# Calculated volume per atom and density of crystals that contain fluorine

The table lists the volume per atom and density of 7 crystals that contain fluorine, calculated with PBE in VASP 6.6.1. The mean atomic mass is not a calculated result. It follows from the formula.

| crystal | structure | mean atomic mass (u) | volume per atom (Å³) | density (g/cm³) |
|---|---|---|---|---|
| MgTeF6 | P4/mmm | 33 | 10.70 | 5.2 |
| Co2F | antifluorite | 46 | 12.46 | 6.1 |
| ScZr2F3 | P31m | 47 | 17.20 | 4.6 |
| WF3 | Fm-3m | 60 | 9.89 | 10.1 |
| Y3F2 | P-3m1 | 61 | 22.47 | 4.5 |
| InF | wurtzite | 67 | 24.45 | 4.5 |
| PtF2 | cubic Laves | 78 | 11.30 | 11.4 |

WF3 sits at the bottom in volume per atom with 9.89 Å³. InF sits at the top with 24.45 Å³. In most cases, the volume per atom is smaller where the density is higher. Co2F has a higher density than MgTeF6 (6.1 g/cm³ against 5.2 g/cm³). Its volume per atom is nevertheless larger: 12.46 Å³ against 10.70 Å³. The larger volume per atom of Co2F is outweighed by its heavier atoms, 46 u on average against 33 u for MgTeF6. That is why Co2F is denser.